Computed density of states near the Fermi level and work function for a set of films that contain niobium

For 14 films that contain niobium, the density of states near the Fermi level and work function were computed with PBEsol. The program used was the unnamed code. The table summarises the results.

| crystal | crystal structure | film | DOS within 0.2 eV of the Fermi level (states/eV per atom) | work function (eV) |
|---|---|---|---|---|
| Ta2NbSi3C6(11-20) | – | 10 Å, Nb at the surface | 0.3 | 4.0 |
| TiTaNb2C4(110) | P4mm | 6.6 Å | 0.3 | 3.6 |
| TaNbC2(10-10) | R-3m | 5.4 Å | 0.4 | 4.2 |
| TiNbO4(100) | Cmmm | 9.9 Å | 0.4 | 4.8 |
| Nb2AsP(010) | Imm2 | 15.3 Å | 0.4 | 4.6 |
| TiTa2NbO8(010) | Imm2 | 10.3 Å | 0.5 | 3.8 |
| NbAl5Ni2(100) | I4/mmm | 3.9 Å | 0.6 | 4.5 |
| Ti3Nb2W5C10(11-20) | – | 8 Å, Nb at the surface | 0.6 | 4.4 |
| NbSn2(010) | Fddd | 4.9 Å | 0.7 | 4.1 |
| Ti4NbRu5(101) | P4/m | 5.6 Å | 0.9 | 3.9 |
| Hf4Nb2Si3(100) | – | 10 Å, Nb at the surface | 1.0 | 3.7 |
| Nb7Ru(100) | I4/mmm | 9.1 Å | 1.0 | 4.5 |
| Nb2Ni(100) | I4/mcm | 9.2 Å | 1.2 | 3.8 |
| HfNb2(11-20) | P-3m1 | 7.1 Å | 1.5 | 4.6 |

Of the crystals in the table, TiNbO4(100) has the largest work function, 4.8 eV, and TiTaNb2C4(110) has the smallest, 3.6 eV. Knowing the density of states near the Fermi level of a crystal in this table does not allow a reliable guess at its work function. Of the crystals in the table, 4 contain tantalum. Their mean work function is 3.9 eV, whereas the remaining crystals have a mean of 4.3 eV.